Crystals of four elements compared by longitudinal speed of sound and density

This table holds calculated values of longitudinal speed of sound and density for 10 crystals of four elements. The calculations used PET-OMAD-S and were run in UPET 0.3.1. Mean atomic masses are taken from the formulas and do not depend on the calculations.

| crystal | longitudinal speed of sound (km/s) | mean atomic mass (u) | density (g/cm³) |
|---|---|---|---|
| Ta3NbRu4Sb4 (P-43m) | 4.89 | 127.26 | 11.043 |
| CuAu3Sn2Sb2 (P2) | 3.34 | 141.92 | 10.822 |
| Hg2BiSbAs2 (Pc) | 1.89 | 146.96 | 9.126 |
| TiRuCN (R3m) | 7.00 | 43.74 | 7.416 |
| BiSbTe2S (Cm) | 2.77 | 123.60 | 6.871 |
| V2GaBiO8 (P-1) | 4.80 | 42.38 | 6.173 |
| TiNbAl12W2 (Pmmm) | 6.46 | 52.01 | 5.691 |
| TiCoCuO4 (Imma) | 6.80 | 33.48 | 5.660 |
| AlGaIn4As6 (P3m1) | 4.19 | 83.79 | 5.265 |
| Li2HgSiSe4 (Aem2) | 3.23 | 69.80 | 4.852 |

As the mean atomic mass grows, the longitudinal speed of sound tends to fall, though not in every case. Ta3NbRu4Sb4 and Li2HgSiSe4 go against this tendency. Ta3NbRu4Sb4 has the higher mean atomic mass (127.26 u against 69.80 u), yet its longitudinal speed of sound, 4.89 km/s, is higher than that of Li2HgSiSe4, 3.23 km/s.

The comparison of CuAu3Sn2Sb2 with BiSbTe2S gives one more exception. With 141.92 u, the mean atomic mass of CuAu3Sn2Sb2 is higher than the 123.60 u of BiSbTe2S, but the longitudinal speed of sound of CuAu3Sn2Sb2 is higher, 3.34 km/s against 2.77 km/s. Among the 3 crystals that contain titanium, the longitudinal speed of sound averages 6.75 km/s. Outside this group the average is 3.59 km/s.

It remains open from these calculations whether all of the crystals can be made, since some exist only on paper.